Crystals of three elements compared by mean nearest-neighbour distance, formation energy and band gap

The table lists the mean nearest-neighbour distance, formation energy and band gap of 15 crystals of three elements, all calculated with TPSS in VASP 6.6.1.

```
crystal           mean nearest-neighbour distance (Å)  formation energy (eV/atom)  band gap (eV)
ScGaO3 (R32)                                    2.009                       -2.72            3.9
YAlO3 (I4/mcm)                                  1.971                       -3.42            3.7
Al3BN4 (P-43m)                                  1.744                       -1.19            3.4
In2TeS2 (I4_1md)                                2.554                       -0.48            1.7
GaInS3 (Cc)                                     2.303                       -0.61            1.6
ZrGeO4 (Cmmm)                                   1.962                       -2.49            1.4
HfSiC2 (P3m1)                                   1.950                       -0.15            1.2
GeSnO4 (Cmmm)                                   1.949                       -1.71            0.9
Zr4CN3 (Pm-3m)                                  2.310                       -1.69            0.0
In2AuSn2 (I4mm)                                 3.133                       -0.07            0.0
Pd2SiGe (Pmc2_1)                                2.478                       -0.48            0.0
ZrRuN2 (P-6m2)                                  2.226                       -0.22            0.0
Al2InNi3 (P-3m1)                                2.475                       -0.43            0.0
GaIn2N3 (Cm)                                    2.049                       -0.06            0.0
Mn2CoPt (P4/mmm)                                2.538                       -0.21            0.0
```

Of all entries, GaIn2N3 shows the highest formation energy (-0.06 eV/atom), while YAlO3 shows the lowest formation energy (-3.42 eV/atom). Crystals with a larger band gap mostly have a lower formation energy. Compare HfSiC2 and Zr4CN3. The band gap of HfSiC2 is larger, 1.2 eV against 0.0 eV, but its formation energy is higher: -0.15 eV/atom against -1.69 eV/atom. Splitting the table, we find a mean formation energy of -2.58 eV/atom among the 4 crystals that contain oxygen and -0.51 eV/atom among the remaining ones.